This table holds calculated values of the formation energy and volume per atom for 13 crystals that contain gallium. The calculations were done in SevenNet 0.13.0 at the SevenNet-0 level.

```
crystal,structure,formation energy (eV/atom),volume per atom (Å³)
ScAlGa2O6,R3,-2.55,10.2
MgAlGaO4,R3m,-2.42,10.5
AlGaCu2O4,Pnnm,-1.73,10.8
Sc2GaN3,I4/mmm,-1.33,10.9
GaInN2,R-3m,0.11,11.6
YScGaInN4,Pmm2,-0.84,12.4
Al5GaAs2N4,P31m,-0.62,14.5
GaInBi2O6,P-6m2,-1.44,14.8
AlGa4P4N,Cm,-0.36,19.1
LiGaS2,R3m,-0.91,20.7
Ga2AsP,R3m,-0.38,22.2
LaMgGa,P-62m,-0.49,25.6
GaInAg2Se4,I-4,-0.45,27.4
```

Crystals with a higher formation energy mostly have a larger volume per atom as well, although this is a tendency rather than a strict rule. An exception appears with GaInN2 and LiGaS2. The volume per atom of GaInN2 is smaller (11.6 Å³, against 20.7 Å³ for LiGaS2), even though GaInN2 has the higher formation energy (0.11 eV/atom, against -0.91 eV/atom). If we separate out the 4 crystals that contain oxygen, their formation energy averages -2.04 eV/atom. For the rest, the average is -0.59 eV/atom. For the formation energy, the two extremes are GaInN2, at 0.11 eV/atom, and ScAlGa2O6, at -2.55 eV/atom.